On the mean nearest-neighbour distance and density of crystals that contain copper

We calculated the mean nearest-neighbour distance and density of 11 crystals that contain copper with SevenNet-0 in SevenNet. The table reports the results. The mean atomic mass in the table comes from the chemical formula, not from the calculations.

| crystal | structure | mean atomic mass (u) | mean nearest-neighbour distance (Å) | density (g/cm³) |
|---|---|---|---|---|
| CaCu2Sn2 | I4/mmm | 81 | 2.762 | 6.2 |
| CuSn | NiAs type | 91 | 2.635 | 7.8 |
| CuI | zinc blende | 95 | 2.621 | 5.7 |
| AlCu3 | P6_3/mmc | 54 | 2.588 | 7.3 |
| InNiCuSb | Pm | 90 | 2.584 | 8.5 |
| Cu2SiTe3 | Imm2 | 90 | 2.557 | 5.6 |
| CuCl | rock salt | 49 | 2.554 | 4.9 |
| Cu5AuBr6 | P3m1 | 83 | 2.447 | 5.7 |
| Sr2CuO3 | Immm | 48 | 2.151 | 5.3 |
| Sr2CuAsO6 | Fm-3m | 41 | 2.057 | 5.8 |
| NiCu5O8 | R-3m | 36 | 1.942 | 5.8 |

Of all crystals in the table, CaCu2Sn2 has the largest mean nearest-neighbour distance, at 2.762 Å. The smallest mean nearest-neighbour distance belongs to NiCu5O8, at 1.942 Å. The mean nearest-neighbour distance and the mean atomic mass mostly rise together in this table. The tendency does not hold for CaCu2Sn2 and InNiCuSb. Although the mean nearest-neighbour distance is larger for CaCu2Sn2, at 2.762 Å compared with 2.584 Å, its mean atomic mass of 81 u is lower than the 90 u of InNiCuSb. AlCu3 and Cu2SiTe3 match closely in mean nearest-neighbour distance, at 2.588 Å and 2.557 Å respectively. Their mean atomic masses, 54 u and 90 u, do not.